Crystals of space group Aem2: lattice parameter a, formation energy and band gap

We calculated the lattice parameter a, formation energy and band gap of 7 crystals of space group Aem2 with PBE, using SIESTA, and list them in the table.

| crystal | a (Å) | formation energy (eV/atom) | band gap (eV) |
|---|---|---|---|
| W2Si3Ge | 9.2368 | -0.19 | 0.00 |
| Ti2Si3Ge | 9.2162 | -0.32 | 0.00 |
| Mo2Si3Ge | 9.2075 | -0.37 | 0.00 |
| LiGaTeS | 8.5900 | -0.78 | 0.78 |
| InAgS2 | 8.4211 | -0.42 | 0.00 |
| ZnIn2Se4 | 8.2401 | -0.61 | 0.90 |
| GaInP2 | 8.1767 | -0.31 | 0.86 |

On the whole, the band gap is smaller where the lattice parameter a is larger, although the rule is not strict. One exception is LiGaTeS, which has a larger lattice parameter a than InAgS2 (8.5900 Å against 8.4211 Å) but a larger band gap (0.78 eV against 0.00 eV). The largest lattice parameter a belongs to W2Si3Ge (9.2368 Å) and the smallest to GaInP2 (8.1767 Å). A mean lattice parameter a of 9.2202 Å belongs to the 3 crystals that contain germanium, and one of 8.3570 Å to all the others.

It is worth keeping in mind that PBE tends to give band gaps smaller than those found in measurements.